# Computed transverse speed of sound, maximum zone-centre phonon frequency without LO shift and bulk modulus of crystals that contain aluminium

For 8 crystals that contain aluminium, the table gives the transverse speed of sound, maximum zone-centre phonon frequency without LO shift and bulk modulus as calculated with PET-MAD-S 1.6+D3(BJ). The calculations were run in UPET.

```
crystal,structure,transverse speed of sound (km/s),"max. phonon at Γ, no LO shift (cm⁻¹)",bulk modulus (GPa)
Al3GaSbAs3,R3m,2.889,381.7,63.9
AlIn6As7,R3m,2.184,367.9,59.8
Al4GaAs5,Imm2,3.149,377.0,69.5
AlGa3In3As7,R3m,2.483,374.0,61.7
Al2PN,R3m,4.930,682.8,124.5
CaAlBiO,P6_3mc,2.459,752.9,56.4
Al3Ga3WO12,R3,4.100,891.9,227.6
Y2Sc3Al2N7,R3m,5.392,713.0,195.0
```

There is a general tendency for the bulk modulus and the transverse speed of sound to rise together, though not in every case. This does not hold for AlIn6As7 and CaAlBiO. Although AlIn6As7 has a higher bulk modulus, 59.8 GPa against 56.4 GPa, its transverse speed of sound of 2.184 km/s is lower than the 2.459 km/s of CaAlBiO. Of all the crystals here, Y2Sc3Al2N7 has the highest transverse speed of sound (5.392 km/s), while AlIn6As7 has the lowest (2.184 km/s). If you separate the 4 crystals that contain arsenic from the others, the mean transverse speed of sound comes to 2.676 km/s for them and 4.220 km/s for the rest.